Calculated density, maximum zone-centre phonon frequency without LO shift and volume per atom for crystals of three elements

For 18 crystals of three elements we have calculated the density, maximum zone-centre phonon frequency without LO shift and volume per atom with PET-MAD-S 1.6, and the runs were done in UPET 0.3.1. The results are tabulated below.

| crystal | density (g/cm³) | max. phonon at Γ, no LO shift (cm⁻¹) | volume per atom (Å³) |
|---|---|---|---|
| Zr2GeSn (P3m1) | 6.477 | 276.5 | 23.96 |
| Ag2SnBi (P-6m2) | 9.566 | 128.1 | 23.58 |
| GaB2P3 (P3m1) | 3.578 | 757.9 | 14.25 |
| Ag3Au3Sn2 (R3m) | 12.342 | 127.7 | 19.37 |
| Zr2Ti3N5 (C2/m) | 6.158 | 587.9 | 10.68 |
| NaInBr4 (R-3m) | 4.385 | 246.8 | 28.87 |
| In2Ag3Au3 (Pmm2) | 12.552 | 172.9 | 18.92 |
| SrW6O18 (P6/mmm) | 6.826 | 927.9 | 14.39 |
| Y3TlP4 (Pm-3m) | 5.308 | 258.3 | 23.27 |
| ZnCdSe2 (R-3m) | 6.698 | 178.2 | 20.81 |
| Ta3VS10 (P-4) | 4.718 | 484.6 | 22.99 |
| Ti3Ta5C4 (P3m1) | 11.331 | 653.5 | 13.39 |
| LiAlH4 (I4_1/a) | 1.180 | 1802.9 | 8.90 |
| NbWMo2 (Heusler) | 11.952 | 209.1 | 16.28 |
| ScTiIr4 (F-43m) | 14.719 | 291.1 | 16.20 |
| LaIr3Si2 (P6/mmm) | 12.667 | 388.2 | 16.86 |
| MoSiC (I4mm) | 6.085 | 573.0 | 12.38 |
| InCu2N (Cmcm) | 6.376 | 776.5 | 16.66 |

By and large, the volume per atom falls as the maximum zone-centre phonon frequency without LO shift rises. Crystals whose maximum zone-centre phonon frequency without LO shift is higher tend to have a volume per atom that is smaller. Compare Ta3VS10 and NbWMo2. Although Ta3VS10 has the higher maximum zone-centre phonon frequency without LO shift (484.6 cm⁻¹, with 209.1 cm⁻¹ for NbWMo2), its volume per atom is larger, at 22.99 Å³ against 16.28 Å³.